Calculated mean nearest-neighbour distance, minimum optical phonon frequency and maximum zone-centre phonon frequency without LO shift for crystals of space group P-6m2

Listed below are 9 crystals of space group P-6m2 together with their mean nearest-neighbour distance, minimum optical phonon frequency and maximum zone-centre phonon frequency without LO shift. The values come from rVV10 calculations performed in the unnamed code. Of the quantities listed, the mean atomic mass is the one determined by the formula and not by the calculations.

```
crystal   mean nearest-neighbour distance (Å)  mean atomic mass (u)  min. optical phonon at Γ (cm⁻¹)  max. phonon at Γ, no LO shift (cm⁻¹)
LuPbAsI2                               3.0672                142.18                            −65.3                                231.42
WSn3Te8                                3.0293                130.06                            −38.2                                172.18
TaTeS                                  2.6766                113.54                             18.6                                363.87
NbWSe4                                 2.6053                 98.77                             20.1                                294.65
NbWS4                                  2.4707                 67.50                             23.4                                397.42
KGaSeS                                 2.7603                 54.96                             10.5                                331.12
InBP2                                  2.2620                 46.89                           −198.2                                509.81
Ga2PN                                  2.1244                 46.11                           −211.7                                566.46
InBN2                                  1.8875                 38.41                           −277.0                                874.48
```

Crystals with a higher maximum zone-centre phonon frequency without LO shift tend to have a smaller mean nearest-neighbour distance, although the trend is not without exceptions. LuPbAsI2 and WSn3Te8 run counter to this tendency. LuPbAsI2 has the higher maximum zone-centre phonon frequency without LO shift of the two, 231.42 cm⁻¹ against 172.18 cm⁻¹, but a larger mean nearest-neighbour distance, 3.0672 Å against 3.0293 Å. Negative entries in the phonon frequency table should be read as imaginary frequencies, and they indicate that the structure is not stable in this form.